The table covers 10 crystals that contain sulfur. Its columns give the Poisson's ratio, density and transverse speed of sound, computed with PET-MAD-S 1.6+D3(BJ) in UPET.

| crystal | structure | Poisson's ratio | density (g/cm³) | transverse speed of sound (km/s) |
|---|---|---|---|---|
| Ca4SeS3 | Pm-3m | 0.218 | 3.0 | 3.678 |
| LiGaS2 | I-42d | 0.289 | 3.0 | 2.834 |
| Ca2SeS | P4/mmm | 0.215 | 3.3 | 3.466 |
| Rb4B4Se5S7 | P1 | 0.299 | 3.5 | 1.710 |
| AlGaIn2S6 | R3 | 0.341 | 4.4 | 2.743 |
| Li2LaBiS4 | C2/m | 0.288 | 4.7 | 2.210 |
| InS | Pnnm | 0.242 | 5.1 | 2.053 |
| ZnCd3Te3S | R3m | 0.358 | 5.6 | 1.611 |
| Zn2Cd4Te5S | P1 | 0.334 | 5.7 | 1.722 |
| Zn2Hg2SeS3 | R3m | 0.359 | 6.3 | 1.749 |

Take the averages. The 3 crystals that contain zinc come to 5.9 g/cm³ in density, and the rest to 3.9 g/cm³. Compare the density with the transverse speed of sound. In most cases the crystal whose density is higher has the lower transverse speed of sound. InS and Rb4B4Se5S7 break the pattern. With 5.1 g/cm³ against 3.5 g/cm³, InS has the higher density. Its transverse speed of sound of 2.053 km/s is higher than the 1.710 km/s of Rb4B4Se5S7.